Computed gap between filled and empty levels and maximum atomic spin moment of point defects in crystals that contain platinum

The following table reports calculated values of the gap between filled and empty levels and maximum atomic spin moment for 8 point defects in crystals that contain platinum, obtained at the HSE06 level in VASP 6.6.1. Structural relaxation preceded the calculations and was performed with r2SCAN.

| crystal | crystal structure | defect | gap between filled and empty levels (eV) | max. spin moment of an atom (μB) |
|---|---|---|---|---|
| ScPtSb | half-Heusler | Sc-on-Sb antisite, cell of 24 atoms | 0.0 | 0.3 |
| ZnPt3O6 | Cmmm | Pt vacancy (4-fold site), cell of 29 atoms | 0.0 | 0.5 |
| Nb2FePtSn2 | I-42d | Nb vacancy, cell of 23 atoms | 0.0 | 2.6 |
| PtTe2 | – | 12.5% P, sheet | 0.1 | 0.2 |
| PtN2 | Pa-3 | Bi-doped, cell of 24 atoms | 0.3 | 0.1 |
| PtS | P4_2/mmc | Ag-doped, cell of 32 atoms | 0.3 | 0.2 |
| PtSn3SeS7 | R3m | As-doped, cell of 48 atoms | 0.9 | 0.3 |
| Ti2GaPt2Sb | I-42d | V-doped, cell of 24 atoms | 1.1 | 1.8 |

The maximum atomic spin moments do not follow the gaps between filled and empty levels in any recognisable way across these crystals.